Minimum direct gap and ionisation energy for single layers

GPAW 26.7.0 calculations with WC gave the minimum direct gap and ionisation energy of the 11 single layers tabulated below. All calculations use structures relaxed earlier with PBEsol.

<table>
<tr><th>crystal</th><th>minimum direct gap (eV)</th><th>ionisation energy (eV)</th></tr>
<tr><td>InClO</td><td>3.0</td><td>7.673</td></tr>
<tr><td>CdBiClO2</td><td>3.2</td><td>6.651</td></tr>
<tr><td>In2SeS</td><td>1.8</td><td>6.165</td></tr>
<tr><td>CdBi2S4</td><td>1.5</td><td>6.164</td></tr>
<tr><td>Ga2SeS</td><td>2.3</td><td>6.015</td></tr>
<tr><td>ZnBi2S4</td><td>1.4</td><td>6.005</td></tr>
<tr><td>GeSnSe4</td><td>0.4</td><td>5.731</td></tr>
<tr><td>CdBiSe2Cl</td><td>0.7</td><td>5.614</td></tr>
<tr><td>CdS</td><td>2.2</td><td>5.226</td></tr>
<tr><td>MoTeSe</td><td>1.3</td><td>5.017</td></tr>
<tr><td>SnS</td><td>1.3</td><td>4.461</td></tr>
</table>

A larger minimum direct gap tends to go with a higher ionisation energy. CdS is an exception: its minimum direct gap is larger than that of ZnBi2S4 (2.2 eV against 1.4 eV), yet its ionisation energy is lower (5.226 eV against 6.005 eV). The largest minimum direct gap belongs to CdBiClO2 (3.2 eV), the smallest minimum direct gap to GeSnSe4 (0.4 eV). The minimum direct gap averages 1.3 eV among the 5 crystals that contain selenium and 2.1 eV among the others.